The table below lists the mean nearest-neighbour distance and band gap of 6 crystals of space group Imm2 that contain arsenic, calculated with r2SCAN+rVV10 in the unnamed plane-wave code.

```
crystal        mean nearest-neighbour distance (Å)  band gap (eV)
Al3As2P                                     2.3981            1.7
Ga3As2P                                     2.3854            1.4
AlGa6InSb6As2                               2.5834            0.0
In3As2P                                     2.5786            0.4
Al3SbAsP                                    2.4645            1.4
Ga3SbAsP                                    2.4530            0.7
```

Band gap and mean nearest-neighbour distance tend to move in opposite directions here, with some exceptions. Compare Al3As2P with Ga3As2P. The band gap of Al3As2P is larger (1.7 eV against 1.4 eV), yet its mean nearest-neighbour distance (2.3981 Å) is larger than that of Ga3As2P (2.3854 Å). The series Al3As2P 2.3981 Å, Ga3As2P 2.3854 Å, In3As2P 2.5786 Å replaces one element by the next one down its group. Mean nearest-neighbour distance goes up at some steps and down at others.